This table gives calculated values of the mean nearest-neighbour distance, formation energy and minimum direct gap for 9 crystals of space group Cmmm, obtained with LDA in VASP 6.6.1. Unlike the calculated properties, the mean atomic mass requires nothing beyond the formula.

| crystal | mean nearest-neighbour distance (Å) | mean atomic mass (u) | formation energy (eV/atom) | minimum direct gap (eV) |
|---|---|---|---|---|
| ZnPbF4 | 2.066 | 58.1 | -2.418 | 3.43 |
| ZrSi3O8 | 1.805 | 25.3 | -3.150 | 2.81 |
| HfSn2Pb3O9 | 2.162 | 78.8 | -2.118 | 2.61 |
| HfSnO4 | 2.058 | 60.2 | -2.995 | 2.42 |
| Ti2SnPb3O9 | 2.075 | 65.3 | -2.354 | 2.30 |
| SnTeO4 | 2.081 | 51.7 | -1.581 | 1.83 |
| HfSiO4 | 1.836 | 45.1 | -3.385 | 1.76 |
| HfGeO4 | 1.922 | 52.5 | -2.950 | 1.63 |
| W3MoO12 | 1.891 | 52.5 | -2.413 | 0.23 |

Sorted by minimum direct gap, the crystals show no systematic order in mean nearest-neighbour distance. Of the crystals listed, ZnPbF4 has the largest minimum direct gap, 3.43 eV, and W3MoO12 has the smallest, 0.23 eV. In the series HfSiO4 1.76 eV, HfGeO4 1.63 eV, HfSnO4 2.42 eV, one element moves down its group at each step, but the minimum direct gap does not change in one direction throughout.